Computed densities of states near the Fermi level: crystals that contain lanthanum

The densities of states near the Fermi level shown here for 10 crystals that contain lanthanum are calculated values. VASP 6.6.1 was used, with PBE as the method. The crystal structures had been relaxed with PBEsol before these calculations. The mean atomic mass column is obtained from the formula alone, not from the calculations.

```
crystal,mean atomic mass (u),DOS within 0.2 eV of the Fermi level (states/eV per atom)
LaRu2Ge2 (I4/mmm),97.26,0.47
La3Sc3Hg2C2 (P-4m2),97.68,0.78
La8Te (P-62m),137.65,1.50
LaNiBN (P4/nmm),55.60,0.43
LaRu3Si2 (P6/mmm),83.05,0.87
La3Mg (Cu3Au type),110.26,1.29
La2ScFeO6 (P4/mmm),47.46,0.41
LaMnSi2 (Cmcm),62.50,0.41
LaCo2B2 (I4/mmm),55.68,0.43
La2Ge (P6_3/mmc),116.82,1.42
```

When the crystals are compared by mean atomic mass, those with the higher values are mostly found to have a higher density of states near the Fermi level too. LaMnSi2 and LaNiBN go against this. Although the mean atomic mass of LaMnSi2 (62.50 u) is higher than that of LaNiBN (55.60 u), a lower density of states near the Fermi level is obtained for LaMnSi2: 0.41 states/eV per atom against 0.43 states/eV per atom.